The table below gives the minimum direct gap and maximum zone-centre phonon frequency without LO shift of 10 crystals of space group Pmmm. All values come from r2SCAN calculations carried out in VASP.

| crystal | minimum direct gap (eV) | max. phonon at Γ, no LO shift (cm⁻¹) |
|---|---|---|
| TiSi3O8 | 1.49 | 948 |
| Si3GeO8 | 4.87 | 947 |
| BaSrTiSnO6 | 3.30 | 768 |
| Sc2AlGaN4 | 1.25 | 720 |
| Sc3AlN4 | 0.70 | 699 |
| YSc2AlN4 | 0.75 | 657 |
| YSc2GaN4 | 0.97 | 624 |
| YSc2InN4 | 1.14 | 617 |
| MgCd3O4 | 0.53 | 504 |
| SrCaAsCl | 0.46 | 234 |

The minimum direct gap spans a range from 0.46 eV for SrCaAsCl to 4.87 eV for Si3GeO8. On the whole, the maximum zone-centre phonon frequency without LO shift grows with the minimum direct gap, although the trend admits exceptions. One exception concerns YSc2InN4 and Sc3AlN4: YSc2InN4 has the larger minimum direct gap, 1.14 eV compared with 0.70 eV, but its maximum zone-centre phonon frequency without LO shift, 617 cm⁻¹, is lower than the 699 cm⁻¹ of Sc3AlN4. If we separate the 4 crystals that contain oxygen from the rest, their mean minimum direct gap is 2.55 eV, against 0.88 eV for the remainder. The series YSc2AlN4 0.75 eV, YSc2GaN4 0.97 eV, YSc2InN4 1.14 eV changes only one element, moving down its group, and the minimum direct gap grows at each step.